This table gives the surface energy and mean nearest-neighbour distance of 9 films that contain titanium. The figures were calculated, using MACE-MPA-0 within MACE.

| crystal | crystal structure | film | surface energy (J/m²) | mean nearest-neighbour distance (Å) |
|---|---|---|---|---|
| TiW(010) | Cmmm | 11.3 Å | 2.22 | 2.7179 |
| TiGe2(100) | Fddd | 6.3 Å | 1.47 | 2.5778 |
| TiNbO4(100) | Cmmm | 10.0 Å | 0.64 | 1.9456 |
| Ti4O5(100) | I4/m | 13.3 Å | 1.14 | 2.0135 |
| TiSi(100) | Pnma | 6.5 Å | 2.23 | 2.4342 |
| ZrTi2N3(010) | Immm | 8.8 Å | 1.27 | 2.1098 |
| TiAlCo2(110) | P4/mmm | 8.3 Å | 1.91 | 2.4602 |
| TiWSi2(100) | Pmn2_1 | 7.9 Å | 1.72 | 2.4403 |
| HfTiN2(110) | P4/mmm | 4.4 Å | 1.37 | 2.1275 |

The mean nearest-neighbour distance ranges from 1.9456 Å for TiNbO4(100) up to 2.7179 Å for TiW(010). There is a tendency, rather than a strict rule, for a larger mean nearest-neighbour distance to accompany a higher surface energy. Compare TiGe2(100) with TiSi(100). The mean nearest-neighbour distance is 2.5778 Å for TiGe2(100) and 2.4342 Å for TiSi(100), so TiGe2(100) has the larger mean nearest-neighbour distance, but its surface energy is lower: 1.47 J/m² against 2.23 J/m².